Change in volume per atom and distance to the site's neighbours of point defects in crystals that contain titanium

For 14 point defects in crystals that contain titanium, the change in volume per atom and distance to the site's neighbours are given in the following table. The values were obtained from calculations with MACE-MPA-0+D3(BJ) in MACE 0.3.16.

```json
[
  {"crystal": "HfTi3O8", "crystal structure": "Immm", "defect": "16.7% Nb", "change in volume (%)": 2.262, "mean distance to neighbours (Å)": 2.010},
  {"crystal": "TiS3", "crystal structure": "P2_1/m", "defect": "8.33% Cl, +0.75% biaxial strain in the (001) plane", "change in volume (%)": 1.612, "mean distance to neighbours (Å)": 2.512},
  {"crystal": "TiZnO3", "crystal structure": "R3c", "defect": "Au-doped, cell of 40 atoms", "change in volume (%)": 1.374, "mean distance to neighbours (Å)": 2.443},
  {"crystal": "ZrTiS4", "crystal structure": "P-3m1", "defect": "Br-doped, cell of 24 atoms", "change in volume (%)": 1.072, "mean distance to neighbours (Å)": 2.772},
  {"crystal": "TiO2", "crystal structure": "Pbcn", "defect": "Pd-doped, cell of 24 atoms", "change in volume (%)": 0.904, "mean distance to neighbours (Å)": 2.019},
  {"crystal": "HfTiO4", "crystal structure": "P2_1/m", "defect": "N-doped, cell of 48 atoms", "change in volume (%)": 0.383, "mean distance to neighbours (Å)": 1.913},
  {"crystal": "TiGeC2", "crystal structure": "P6_3mc", "defect": "Ga-doped, cell of 32 atoms", "change in volume (%)": 0.159, "mean distance to neighbours (Å)": 2.051},
  {"crystal": "HfTiPb2O6", "crystal structure": "I4mm", "defect": "Cu-doped, cell of 40 atoms", "change in volume (%)": 0.046, "mean distance to neighbours (Å)": 2.445},
  {"crystal": "Sr2HfTiO6", "crystal structure": "I4/m", "defect": "Nb-doped, cell of 40 atoms", "change in volume (%)": -0.235, "mean distance to neighbours (Å)": 2.018},
  {"crystal": "TiSnS4", "crystal structure": "P3m1", "defect": "V-doped, cell of 24 atoms", "change in volume (%)": -0.912, "mean distance to neighbours (Å)": 2.422},
  {"crystal": "Sr3Ti2O7", "crystal structure": "I4/mmm", "defect": "Ca-doped, cell of 24 atoms", "change in volume (%)": -0.916, "mean distance to neighbours (Å)": 2.741},
  {"crystal": "TiC", "crystal structure": "zinc blende", "defect": "25% N", "change in volume (%)": -2.073, "mean distance to neighbours (Å)": 2.014},
  {"crystal": "ZrHf2TiO8", "crystal structure": "Pm", "defect": "Cl-doped, cell of 24 atoms", "change in volume (%)": -2.189, "mean distance to neighbours (Å)": 2.682},
  {"crystal": "Hf2TiVO8", "crystal structure": "Pm", "defect": "In-doped, cell of 24 atoms", "change in volume (%)": -2.581, "mean distance to neighbours (Å)": 2.107}
]
```

The smallest change in volume per atom in this set, −2.581 %, belongs to In-doped Hf2TiVO8, and the largest change in volume per atom, 2.262 %, belongs to HfTi3O8 with 16.7% Nb. No clear relation between change in volume per atom and distance to the site's neighbours can be seen in this table.